### Table of substitution energy and change in volume per atom for tellurium-doped crystals that contain iodine

The table lists the substitution energy and change in volume per atom of 9 tellurium-doped crystals that contain iodine, calculated with PET-OMat-S+D3(BJ) in UPET.

\begin{tabular}{lrrrr}
\hline
crystal & crystal structure & defect & substitution energy (eV) & change in volume (\%) \\
\hline
YIO & P4/nmm & Te-doped, cell of 24 atoms & 1.9 & 2.13 \\
RbKIBr & P4/mmm & Te-doped, cell of 32 atoms & 2.5 & 0.58 \\
CuI & wurtzite & Te-doped, cell of 36 atoms & 0.8 & -0.28 \\
CsICl2 & R-3m & Te-doped, cell of 32 atoms & 1.3 & -0.33 \\
KIF4 & I4/mcm & Te-doped, cell of 24 atoms & -0.7 & -0.45 \\
SnPb2I4Br2 & P3m1 & Te-doped, cell of 36 atoms & 2.3 & -0.63 \\
SbSI & Pnma & Te-doped, cell of 24 atoms & 1.5 & -1.15 \\
BiSeI & Pnma & Te-doped, cell of 24 atoms & 1.5 & -1.29 \\
CdHgI4 & P-4m2 & Te-doped, cell of 24 atoms & 1.8 & -1.55 \\
\hline
\end{tabular}

In this table there is no clear relation between the change in volume per atom and the substitution energy. Te-doped YIO has the largest change in volume per atom in the table, at 2.13 %, while Te-doped CdHgI4 has the smallest, at -1.55 %.

These are neutral defects, with energies calculated for atoms exchanged with the pure elements.